Unnamed-code calculations with HSE06 gave the effective hole mass and effective electron mass of the 9 crystals that contain oxygen in the table. Relaxation of the structures had been done earlier, with r2SCAN+rVV10.

```
crystal          hole mass (mₑ)  electron mass (mₑ)
NiPtO4 (P-3m1)              2.2                1.12
CO2 (rutile)                2.9                0.71
SrPbO2 (Pmc2_1)             0.4                0.35
NaCNO (Cm)                  2.4                0.64
PbO (P6_3mc)                1.2                0.52
CuCNO (Cm)                  3.0                1.38
AgCNO (Cm)                  1.4                0.93
SrPb3O4 (Pm)                0.9                0.35
Sr3PbO4 (Amm2)              0.3                0.70
```

Crystals with a larger effective electron mass tend to have a larger effective hole mass. Not every pair fits. Although the effective electron mass of NiPtO4 is larger than that of CO2 (1.12 mₑ, 0.71 mₑ), its effective hole mass, 2.2 mₑ, is smaller than the 2.9 mₑ of CO2. Averaged over the 4 crystals that contain lead, the effective hole mass is 0.7 mₑ, against 2.4 mₑ for the rest.